The outward shift of the neighbours and maximum gap near the Fermi level of 7 point defects in crystals that contain oxygen were computed in SIESTA at the vdW-DF-cx level and are listed here.

```
crystal     crystal structure                                             defect  mean outward shift of neighbours (Å)  max. gap near the Fermi level (eV)
Ba2TiPbO6               Fm-3m                Pb-on-Ba antisite, cell of 30 atoms                                 0.009                                1.14
KCaCO3F                 P-6m2                        O vacancy, cell of 27 atoms                                −0.240                                3.36
LiCu3O2                  R-3m                       Li vacancy, cell of 23 atoms                                −0.217                                1.29
ZrTi2Pb3O9                 Pm  Zr-on-Ti antisite (5-fold site), cell of 30 atoms                                 0.094                                2.40
Sn3PbO8                  Cmmm          O vacancy (site 2 of 3), cell of 23 atoms                                −0.094                                0.74
Li8PbO6                   R-3                        O vacancy, cell of 29 atoms                                 0.184                                1.18
MgZn2O3                 I-4m2                       Zn vacancy, cell of 29 atoms                                 0.153                                1.76
```

Sorting by the maximum gap near the Fermi level leaves the outward shift of the neighbours without a clear pattern. Of all entries, the O vacancy in KCaCO3F reaches the largest maximum gap near the Fermi level (3.36 eV) and the O vacancy in Sn3PbO8 the smallest (0.74 eV). Averaged over the 4 crystals that contain lead, the maximum gap near the Fermi level is 1.36 eV, against 2.14 eV for the rest.